I calculated the maximum atomic spin moment and density of states near the Fermi level of 11 point defects in crystals that contain phosphorus with r2SCAN. The program used was the unnamed code. The results are collected in the table. The structures used here come from an earlier relaxation with PBEsol.

```
crystal    crystal structure                                               defect  max. spin moment of an atom (μB)  DOS within 0.4 eV of the Fermi level (states/eV per atom)
Cr5P4I4                 P3m1                           Te-doped, cell of 26 atoms                             2.752                                                        0.3
CaZnNiP2               I-4m2                           Fe-doped, cell of 25 atoms                             2.228                                                        0.4
FeP                     Pnma                         Fe vacancy, cell of 31 atoms                             1.127                                                        0.2
MnNiP                  P-62m  P vacancy (next to 3 Mn and 6 Ni), cell of 26 atoms                             3.416                                                        0.5
FeNiP                  P-62m                  Fe-on-Ni antisite, cell of 27 atoms                             2.069                                                        0.6
Mn2PtRuP2             Pmn2_1                                             12.5% Co                             3.392                                                        0.4
BaMn2P2               I4/mmm                            C-doped, cell of 25 atoms                             1.680                                                        0.5
MnIrB2P2                  P1                            S-doped, cell of 36 atoms                             2.751                                                        0.3
CsMn2P2               I4/mmm                          P vacancy, cell of 24 atoms                             2.714                                                        0.5
Mn2CoNiP2             P2_1/m                                             12.5% Fe                             2.909                                                        0.5
MnP                     Pnma                   Mn-on-P antisite, cell of 32 atoms                             2.243                                                        0.5
```

The maximum atomic spin moment does not show a clear connection to the density of states near the Fermi level here. The P vacancy in MnNiP has a maximum atomic spin moment of 3.416 μB. This is the largest maximum atomic spin moment in the table. The Fe vacancy in FeP has the smallest maximum atomic spin moment, at 1.127 μB.